### Volume per atom, density and formation energy for a set of crystals that contain aluminium

The following 7 crystals that contain aluminium are listed with their volume per atom, density and formation energy, as calculated with MACE-MPA-0 in the program MACE 0.3.16.

```
crystal            volume per atom (Å³)  density (g/cm³)  formation energy (eV/atom)
AlGa2BP4 (Pm)                      18.6            3.368                     -0.2841
MgAl (CsCl type)                   19.5            2.185                      0.0601
Cr4AlAgS8 (F-43m)                  18.6            3.827                     -0.7190
Al7Cu4Ir (Pmmm)                    16.2            5.428                     -0.2003
Al8Cu2PtIr (C222)                  15.5            6.530                     -0.4733
Al2Mo (I4/mmm)                     15.1            5.490                     -0.1131
LuAl2N3 (Immm)                     10.2            7.364                     -1.3207
```

Among these crystals, the volume per atom is largest for MgAl and smallest for LuAl2N3, at 19.5 Å³ and 10.2 Å³ respectively. There is a tendency for the density to be lower where the volume per atom is larger. One counterexample is Al8Cu2PtIr, whose volume per atom of 15.5 Å³ is larger than that of Al2Mo (15.1 Å³), although its density, 6.530 g/cm³, is higher than the 5.490 g/cm³ of Al2Mo. The atoms of Al8Cu2PtIr have a mean mass of 61 u, while those of Al2Mo average 50 u. Because density is the mean atomic mass divided by the volume per atom, this makes Al8Cu2PtIr the denser of the two, even though its volume per atom is larger.